Calculations with PBE in VASP supplied the density, maximum atomic spin moment and formation energy for the 8 crystals of space group C2/m listed here.

```
crystal	density (g/cm³)	max. spin moment of an atom (μB)	formation energy (eV/atom)
Fe3Co	8.8	1.607	0.13
Co2Rh	10.0	1.860	0.07
Ni3Pt	12.6	0.707	-0.06
ZnNi2Pt3	15.4	0.624	-0.24
MnCdS2	5.0	4.240	-0.48
MnH4Cl2O2	2.1	4.492	-1.07
Mn4ZnO8	4.6	3.830	-1.60
GdInO3	7.1	6.772	-2.44
```

The spread in formation energy is bounded by GdInO3, at -2.44 eV/atom, and Fe3Co, at 0.13 eV/atom. A larger maximum atomic spin moment usually goes along with a lower formation energy, although the pattern is not strict. The trend fails for Fe3Co against ZnNi2Pt3: Fe3Co leads in maximum atomic spin moment (1.607 μB against 0.624 μB), but its formation energy is higher (0.13 eV/atom against -0.24 eV/atom). The 3 crystals that contain oxygen have a mean formation energy of -1.70 eV/atom, the others one of -0.12 eV/atom.